### Point defects in crystals that contain tungsten: distance to the site's neighbours, substitution energy and change in volume per atom

The table below lists the distance to the site's neighbours, substitution energy and change in volume per atom of 20 point defects in crystals that contain tungsten, calculated with PET-OMat-S in UPET.

```
crystal	crystal structure	defect	mean distance to neighbours (Å)	substitution energy (eV)	change in volume (%)
Mg3WN4	Pmn2_1	Ta-doped, cell of 32 atoms	1.95	0.0	0.609
Zr2W2C3	R3m	Fe-doped, cell of 28 atoms	2.00	0.9	-0.895
ZrWN2	P-6m2	C-doped, cell of 32 atoms	2.16	0.9	0.318
TiWC	P3m1	Mg-doped, cell of 27 atoms	2.21	2.4	0.368
Nb2W2CN3	Pm	Mo-doped, cell of 24 atoms	2.22	-0.2	-0.138
WSiC2	P3m1	As-doped, −0.5% biaxial strain in the (0001) plane, cell of 32 atoms	2.24	2.5	1.980
Hf2TaWC3	R3m	Zr-doped, cell of 28 atoms	2.29	-0.2	1.107
TaWMo3P5	P3m1	B-doped, cell of 40 atoms	2.41	1.5	-1.052
W4MoSi10	Fmmm	Ti-doped, cell of 45 atoms	2.62	-0.4	0.141
W3MoSi8	Pmmm	Ge-doped, cell of 24 atoms	2.66	0.8	0.762
TaW3Si8	Cmmm	Al-doped, cell of 36 atoms	2.67	0.3	0.436
W3Si5Ge	Fmm2	Ga-doped, cell of 27 atoms	2.68	0.6	0.665
VW3Si6Ge2	C2/m	As-doped, cell of 36 atoms	2.68	0.5	0.557
TaW2Si6	C2/m	Hf-doped, cell of 45 atoms	2.72	0.4	0.573
WMo2	C2/m	Mn-doped, cell of 36 atoms	2.72	0.6	-0.701
TaW5Mo2	Pm	Fe-doped, cell of 32 atoms	2.74	1.0	-0.815
W	bcc	Mn-doped, cell of 32 atoms	2.74	0.6	-0.807
Ta2W2Mo	R3m	Ag-doped, cell of 35 atoms	2.83	2.4	0.335
Ti3Al8W	Amm2	Zr-doped, cell of 36 atoms	2.88	-0.1	1.231
NbAl10W	P312	Hg-doped, cell of 48 atoms	2.88	1.8	1.239
```

The change in volume per atom ranges from -1.052 % for B-doped TaWMo3P5 to 1.980 % for As-doped WSiC2. No clear connection between the change in volume per atom and the distance to the site's neighbours can be discerned in these data. Averaged over the 6 crystals that contain molybdenum, the change in volume per atom is -0.222 %. For the others, the mean is 0.517 %. Energies are reported for neutral defects, the atoms being exchanged with the pure elements.